## Table of density, elastic constant C33 and shear modulus for crystals of space group I-42m

We look at 14 crystals of space group I-42m. The table gives their density, elastic constant C33 and shear modulus. The values were calculated in UPET with PET-OMAD-S. The mean atomic mass needs no calculation of the crystal. The formula is enough.

```
crystal,density (g/cm³),mean atomic mass (u),C33 (GPa),shear modulus (GPa)
Al4AsP3,2.72,34.5,115,40.8
Al4SbAs2P,3.61,51.3,98,36.0
Al2CuAgS4,3.81,44.2,102,25.9
AlGa2InAs4,5.01,72.6,90,31.9
Ga4SbAs2P,5.19,72.7,96,38.6
ZnCu2SiSe4,5.37,67.1,95,28.9
AlCd2AgSe4,5.38,84.4,65,16.9
In4SbAs2P,5.47,95.2,72,25.2
In4SbAs3,5.62,100.7,72,24.4
NbCu3Se4,5.89,74.9,89,14.6
ZnCu2GeTe4,6.01,96.9,72,22.0
In2HgTe4,6.54,134.4,39,14.1
ZnTl2GeSe4,7.11,107.8,83,14.3
Cu2HgPbTe4,7.13,130.7,59,13.3
```

- As a rule, the shear modulus is lower in the crystals whose density is higher. The rule is not strict.
- The trend fails for Ga4SbAs2P and Al2CuAgS4. Their density values are 5.19 g/cm³ and 3.81 g/cm³. Their shear modulus values are 38.6 GPa and 25.9 GPa. The shear modulus of Ga4SbAs2P is higher, although its density is higher.
- In4SbAs3 and AlCd2AgSe4 give a second exception. In4SbAs3 has the higher density, 5.62 g/cm³ against 5.38 g/cm³. Yet its shear modulus is higher, at 24.4 GPa against 16.9 GPa for AlCd2AgSe4.
- ZnCu2SiSe4 and AlCd2AgSe4 have nearly the same density, 5.37 g/cm³ and 5.38 g/cm³. Their shear modulus differs clearly: 28.9 GPa against 16.9 GPa.
- Consider Al4SbAs2P 36.0 GPa, Ga4SbAs2P 38.6 GPa, In4SbAs2P 25.2 GPa. Only one element is replaced, each time by the next one down the group. The shear modulus neither rises nor falls all the way.
- Al4AsP3 has the highest shear modulus in the table, 40.8 GPa. The lowest shear modulus belongs to Cu2HgPbTe4, with 13.3 GPa.